# Crystals of space group Cmcm: density, volume per atom and formation energy

For 15 crystals of space group Cmcm, we calculate the density, volume per atom and formation energy with PBEsol, running the calculations in VASP, and collect the results in the table below.

```
crystal     density (g/cm³)  volume per atom (Å³)  formation energy (eV/atom)
Al2SiO5                 3.6                 9.300                      −2.978
MgSeO4                  3.8                12.184                      −1.506
CuSO4                   4.0                10.953                      −1.140
CsCuCl2                 4.3                25.711                      −1.231
MgAs2O5                 4.5                11.842                      −1.533
SrLi2Nb2O7              4.7                11.639                      −2.799
Co2NiSi6                5.1                12.594                      −0.570
BaCaTi2O6               5.1                11.916                      −3.230
CoHSe2                  5.6                16.082                      −0.164
Sn3Se2S                 5.9                25.547                      −0.442
In2CuP                  6.7                20.212                       0.024
In2PbP2                 6.8                24.348                       0.015
La3ReO8                 7.4                13.759                      −2.915
YRe2SiB                10.5                15.821                      −0.452
Pt3Si2                 14.4                14.831                      −0.697
```

No crystal here has a formation energy above that of In2CuP, 0.024 eV/atom, and none falls below that of BaCaTi2O6, −3.230 eV/atom. Crystals with a larger volume per atom mostly have a higher formation energy as well. Compare La3ReO8 with CuSO4. The volume per atom is larger for La3ReO8, 13.759 Å³ against 10.953 Å³, and still the formation energy of La3ReO8 is lower: −2.915 eV/atom against −1.140 eV/atom. The volume per atom barely separates MgAs2O5 (11.842 Å³) from BaCaTi2O6 (11.916 Å³). The formation energy does, with −1.533 eV/atom against −3.230 eV/atom. Some of these crystals exist only on paper, and calculations of this kind do not reveal which of them can be made.